### Calculated density, minimum direct gap and volume per atom of crystals that contain lithium

Here we look at 10 crystals that contain lithium. Their density, minimum direct gap and volume per atom, as listed below, are results of calculations with r2SCAN, performed in VASP 6.6.1. We should point out that the mean atomic mass is simply obtained from the formula and was not calculated.

```
crystal     structure  density (g/cm³)  minimum direct gap (eV)  mean atomic mass (u)  volume per atom (Å³)
Li2GeS3        Cmc2_1              2.5                     3.03                  30.4                  20.3
Li2CdGeTe4      I-42m              4.7                     1.15                  88.7                  31.2
Li5NbO5          C2/m              3.3                     3.67                  18.9                   9.6
KLiTa2O6         Cmmm              6.7                     2.83                  50.4                  12.4
Li2NbVO6        Fm-3m              3.8                     0.88                  25.4                  11.1
LiZnSb         P6_3mc              5.3                     0.81                  64.7                  20.2
LiPF6             R-3              3.0                     9.17                  19.0                  10.5
Li6NCl3          I4/m              1.7                     3.12                  16.2                  15.5
Li2TiWO6       P4/mmm              5.0                     1.24                  34.2                  11.3
LiHO              R3m              1.7                     5.55                   8.0                   7.6
```

There is a general tendency for the density to be higher where the mean atomic mass is higher. The tendency does not hold for every pair. Compare Li2GeS3 and Li5NbO5: Li2GeS3 has the higher mean atomic mass (30.4 u against 18.9 u), while its density is lower (2.5 g/cm³ against 3.3 g/cm³). Density is mean atomic mass over volume per atom, and both quantities matter. The atoms of Li2GeS3 are heavier than those of Li5NbO5, but they also occupy more space, 20.3 Å³ against 9.6 Å³. This larger volume per atom is what makes Li2GeS3 the less dense of the two.